Listed here are 13 point defects in crystals that contain boron with their distance to the site's neighbours and substitution energy. All values were calculated with PBEsol in VASP.

| crystal | crystal structure | defect | mean distance to neighbours (Å) | substitution energy (eV) |
|---|---|---|---|---|
| AlBN2 | P3m1 | Zn-doped, cell of 36 atoms | 1.9077 | 4.160 |
| GdB3O6 | C2/c | Y-doped, cell of 40 atoms | 2.4869 | −0.130 |
| ReB2 | P6_3/mmc | Ga-doped, cell of 24 atoms | 2.0173 | 3.446 |
| GaPbBO4 | Pnma | Ge-doped, cell of 28 atoms | 1.9207 | 1.846 |
| AlB2Sb2As | P3m1 | Se-doped, cell of 24 atoms | 2.2394 | 0.868 |
| InBP2 | R3m | Ti-doped, cell of 28 atoms | 2.3395 | −2.600 |
| Fe2B | I4/mcm | Mn-doped, cell of 24 atoms | 2.4488 | −0.035 |
| MgScB4 | Pmmm | Li-doped, cell of 24 atoms | 2.4864 | 0.376 |
| Li3BN2 | I4_1/amd | Si-doped, cell of 24 atoms | 1.8731 | 4.728 |
| AlB2N3 | I-4m2 | Ge-doped, cell of 30 atoms | 1.8475 | 4.687 |
| BaIr2B2 | I4/mmm | C-doped, cell of 25 atoms | 2.0935 | 1.655 |
| GaBO3 | R-3c | Si-doped, cell of 40 atoms | 1.6741 | 2.559 |
| LaB6 | Pm-3m | Ca-doped, cell of 56 atoms | 3.0314 | 1.248 |

In general, a larger distance to the site's neighbours goes with a lower substitution energy in this table, though not in every case. Compared with Ti-doped InBP2, Ca-doped LaB6 has the larger distance to the site's neighbours (3.0314 Å against 2.3395 Å), but its substitution energy, 1.248 eV, is higher than the −2.600 eV of Ti-doped InBP2.

Each defect is neutral, and its energy is given for atoms exchanged with the pure elements.